Survey of ionisation energy and mean nearest-neighbour distance across films that contain silicon

Listed below are 13 films that contain silicon together with their ionisation energy and mean nearest-neighbour distance, each obtained from a PBEsol calculation in the unnamed plane-wave code.

| crystal | crystal structure | film | ionisation energy (eV) | mean nearest-neighbour distance (Å) |
|---|---|---|---|---|
| Sr3SiO(100) | Pnma | 7.1 Å | 2.0 | 2.571 |
| WSiC2(11-20) | P3m1 | 7.7 Å | 4.9 | 1.885 |
| ZnSiSb2(11-20) | R3m | 4.3 Å | 5.1 | 2.517 |
| Ag2HgSiTe4(100) | I-42m | 6.3 Å | 5.1 | 2.561 |
| Cu2SiSe3(010) | Cc | 11.6 Å | 5.1 | 2.302 |
| TiSiN2O(010) | Cc | 8.7 Å | 5.1 | 1.693 |
| Sr2HfSiO6(110) | Fm-3m | 10.9 Å | 5.2 | 1.963 |
| Ag2SiSe3(100) | Cmc2_1 | 12.0 Å | 5.4 | 2.364 |
| Zn2SiO4(010) | Pbam | 14.0 Å | 5.7 | 1.837 |
| ZrSiO4(101) | I4_1/a | 12.9 Å | 5.9 | 1.723 |
| ThSiO4(110) | I4_1/amd | 7.6 Å | 7.0 | 1.758 |
| ThHfSi2O8(100) | I-4m2 | 10.3 Å | 7.0 | 1.731 |
| SnSiO4(100) | I-4 | 13.1 Å | 8.1 | 1.689 |

The ionisation energy ranges from 2.0 eV for Sr3SiO(100) up to 8.1 eV for SnSiO4(100). As a rule, though not without exceptions, the crystals with a larger mean nearest-neighbour distance are those with a lower ionisation energy. One departure from the trend involves Zn2SiO4(010) and TiSiN2O(010). The mean nearest-neighbour distance is 1.837 Å for Zn2SiO4(010) and 1.693 Å for TiSiN2O(010), whereas the ionisation energy is 5.7 eV and 5.1 eV respectively, so the ionisation energy of Zn2SiO4(010) is higher despite its larger mean nearest-neighbour distance. Another exception is found in Ag2SiSe3(100) and WSiC2(11-20). Although Ag2SiSe3(100) has the larger mean nearest-neighbour distance, at 2.364 Å compared with 1.885 Å, its ionisation energy is higher, being 5.4 eV against 4.9 eV for WSiC2(11-20).